Listed below are 9 crystals of space group Pm together with their effective hole mass, mean nearest-neighbour distance and effective electron mass. All values were obtained from PBEsol calculations performed in Quantum ESPRESSO 7.5.

| crystal | hole mass (mₑ) | mean nearest-neighbour distance (Å) | electron mass (mₑ) |
|---|---|---|---|
| ZrHf2TiO8 | 2.69 | 2.0209 | 1.3 |
| Si5GeN8 | 1.07 | 1.7423 | 0.5 |
| AlIn3P4 | 0.23 | 2.4524 | 0.1 |
| ZnCd3Se4 | 0.19 | 2.5391 | 0.1 |
| TaSbO5 | 2.04 | 1.9180 | 0.5 |
| Al3GaSb2As2 | 0.30 | 2.5044 | 0.2 |
| HfGeSn2O8 | 2.37 | 1.9853 | 0.3 |
| Mg3HgSe4 | 0.35 | 2.5794 | 0.1 |
| YScAl4N6 | 0.43 | 2.0907 | 0.3 |

Within the table, the mean nearest-neighbour distance is largest for Mg3HgSe4, at 2.5794 Å, and smallest for Si5GeN8, at 1.7423 Å. The effective electron mass and the mean nearest-neighbour distance broadly move in opposite directions: where the effective electron mass is larger, the mean nearest-neighbour distance is usually smaller. ZrHf2TiO8 and Si5GeN8 run against the tendency: with an effective electron mass of 1.3 mₑ against 0.5 mₑ, ZrHf2TiO8 has the larger effective electron mass, whereas its mean nearest-neighbour distance, 2.0209 Å against 1.7423 Å, is larger.